Point defects in crystals that contain palladium and their maximum shift of a host atom and defect formation energy

Here we collect 16 point defects in crystals that contain palladium. For each one the table gives the maximum shift of a host atom and defect formation energy, calculated with PBE using VASP.

| crystal | crystal structure | defect | max. shift of a host atom (Å) | defect formation energy (eV) |
|---|---|---|---|---|
| InPd5As | P4/mmm | In vacancy, cell of 27 atoms | 0.0 | 3.138 |
| Al3Pd4Si | R3 | Al-on-Si antisite, cell of 32 atoms | 0.1 | -1.046 |
| Pd | fcc | N interstitial, cell of 28 atoms | 0.1 | 1.470 |
| FePd | R-3m | Fe vacancy, cell of 31 atoms | 0.1 | 1.270 |
| Pd2Pt | I4/mmm | Pd vacancy, cell of 26 atoms | 0.1 | 1.151 |
| CuPd | CsCl type | Cu vacancy, cell of 31 atoms | 0.1 | 1.391 |
| MgPd3 | I4/mmm | Pd vacancy (site 2 of 3), cell of 31 atoms | 0.1 | 1.349 |
| YPdSb | half-Heusler | Pd interstitial, cell of 25 atoms | 0.1 | 0.392 |
| Al3Pd2 | P-3m1 | Pd vacancy, cell of 29 atoms | 0.1 | 0.695 |
| BaPd2As2 | I4/mmm | Ba vacancy, cell of 24 atoms | 0.1 | 3.493 |
| NiPd2IrGe2 | P-4m2 | Pd vacancy, cell of 23 atoms | 0.1 | 1.249 |
| PdS | P4_2/m | Pd vacancy (site 1 of 3), cell of 31 atoms | 0.1 | 2.231 |
| LaPd2As2 | I4/mmm | Pd-on-La antisite, cell of 25 atoms | 0.1 | 3.940 |
| V2FePd | P4/mmm | V-on-Fe antisite, cell of 32 atoms | 0.1 | 0.583 |
| PdTeSe | P3m1 | Pd vacancy, cell of 26 atoms | 0.4 | 1.340 |
| PdPtSi2 | Pmn2_1 | Si interstitial, cell of 33 atoms | 1.9 | 3.752 |

The Pd-on-La antisite in LaPd2As2 comes out on top in defect formation energy, at 3.940 eV, while the Al-on-Si antisite in Al3Pd4Si sits at the bottom with -1.046 eV. We do not see any clear link between maximum shift of a host atom and defect formation energy for these crystals. Averaged over the 3 crystals that contain arsenic, the defect formation energy is 3.524 eV, compared with 1.217 eV for the rest. The defects are neutral, and their energies are for atoms exchanged with the pure elements.